# Computed effective electron mass and band gap of crystals that contain oxygen

We look at 6 crystals that contain oxygen in this table. The effective electron mass and band gap were calculated with BLYP, using VASP. Before these calculations, the structures had been relaxed with LDA. No calculation is behind the mean atomic mass. You can read it off the formula.

```
crystal,structure,electron mass (mₑ),mean atomic mass (u),band gap (eV)
ScAl2GaO6,R3,0.546,26.5,4.92
ScAlGaInO6,R3,0.372,35.2,3.57
HfSnPb2O6,P4/mmm,0.292,80.8,2.70
Sr2ZrHfS2O4,I4/m,0.582,57.3,2.67
Sr2ZrHfS4O2,C2/m,0.315,60.5,0.95
Sr2ZrHfS5O,Cm,0.363,62.1,0.64
```

Sr2ZrHfS2O4 has the largest effective electron mass in the table, at 0.582 mₑ. HfSnPb2O6 has the smallest effective electron mass, at 0.292 mₑ. Compare the mean atomic mass with the effective electron mass. On the whole, a higher mean atomic mass comes with a smaller effective electron mass. The tendency does not always hold. For Sr2ZrHfS2O4 the mean atomic mass is 57.3 u, for ScAl2GaO6 it is 26.5 u. The effective electron mass of Sr2ZrHfS2O4 is 0.582 mₑ, which is larger than the 0.546 mₑ of ScAl2GaO6.